Band gap, volume per atom, elastic constant C12 and elastic constant C44 computed for crystals that contain germanium

Below are the band gap, volume per atom, elastic constant C12 and elastic constant C44 of 11 crystals that contain germanium. The calculations used PBE as implemented in the unnamed code.

<table>
<tr><th>crystal</th><th>band gap (eV)</th><th>volume per atom (Å³)</th><th>C12 (GPa)</th><th>C44 (GPa)</th></tr>
<tr><td>Ge3Sn3P8 (R3)</td><td>0.158</td><td>23.04</td><td>22</td><td>17.71</td></tr>
<tr><td>GaAuGeSe4 (I-4)</td><td>0.560</td><td>25.89</td><td>22</td><td>23.44</td></tr>
<tr><td>Si3Ge (P-4m2)</td><td>0.382</td><td>21.17</td><td>26</td><td>70.73</td></tr>
<tr><td>CaSiGe (R3m)</td><td>0.000</td><td>23.44</td><td>30</td><td>40.11</td></tr>
<tr><td>GeSn2C (P-4m2)</td><td>0.000</td><td>22.59</td><td>45</td><td>48.26</td></tr>
<tr><td>ZnGeP2 (I-42d)</td><td>1.143</td><td>20.50</td><td>51</td><td>62.70</td></tr>
<tr><td>Ge3Sn3N8 (P-6)</td><td>0.550</td><td>14.71</td><td>81</td><td>45.38</td></tr>
<tr><td>Mo3Ge (Pm-3n)</td><td>0.000</td><td>15.23</td><td>140</td><td>103.31</td></tr>
<tr><td>Pt2SiGe (P4/mmm)</td><td>0.000</td><td>15.42</td><td>154</td><td>15.20</td></tr>
<tr><td>ZrGeO4 (I4_1/a)</td><td>3.794</td><td>10.76</td><td>161</td><td>65.69</td></tr>
<tr><td>Hf2SiGeO8 (I-4)</td><td>4.396</td><td>10.31</td><td>181</td><td>72.08</td></tr>
</table>

Crystals with a larger volume per atom mostly have a lower elastic constant C12. The tendency does not hold for Pt2SiGe and Ge3Sn3N8. Although Pt2SiGe has a larger volume per atom (15.42 Å³ against 14.71 Å³), its elastic constant C12 of 154 GPa is higher than the 81 GPa of Ge3Sn3N8.

PBE usually gives band gaps that are smaller than the measured ones.